**Results on maximum gap near the Fermi level and maximum atomic spin moment for point defects in crystals that contain nitrogen**

Listed below are the maximum gap near the Fermi level and maximum atomic spin moment of 9 point defects in crystals that contain nitrogen. All values are calculated, with LDA as the method and VASP 6.6.1 as the program. All calculations start from structures that had previously been relaxed with PBEsol.

```
crystal  crystal structure                                      defect  max. gap near the Fermi level (eV)  max. spin moment of an atom (μB)
MgSiN2               I-42d         Mg-on-Si antisite, cell of 32 atoms                                 3.3                              0.23
LiH2N                  I-4                                     12.5% C                                 1.6                              0.39
Ge3N4               P6_3/m                   C-doped, cell of 42 atoms                                 1.0                              0.35
GaN               wurtzite            N interstitial, cell of 37 atoms                                 0.6                              0.36
Ge2SiN4               Imma  Ge vacancy (4-fold site), cell of 27 atoms                                 1.7                              0.00
SiGe5N8                 Pm  Ge vacancy (site 3 of 5), cell of 27 atoms                                 1.8                              0.73
AgBC4N4              P-43m                  As-doped, cell of 40 atoms                                 1.6                              0.18
Si2GeN4                 Cc                Ge vacancy, cell of 27 atoms                                 2.8                              0.47
Si3N4               P6_3/m                   C-doped, cell of 42 atoms                                 2.9                              0.34
```

A comparison of maximum atomic spin moment and maximum gap near the Fermi level across the table reveals no clear trend. The largest maximum gap near the Fermi level in the table belongs to the Mg-on-Si antisite in MgSiN2 (3.3 eV), the smallest to the N interstitial in GaN (0.6 eV).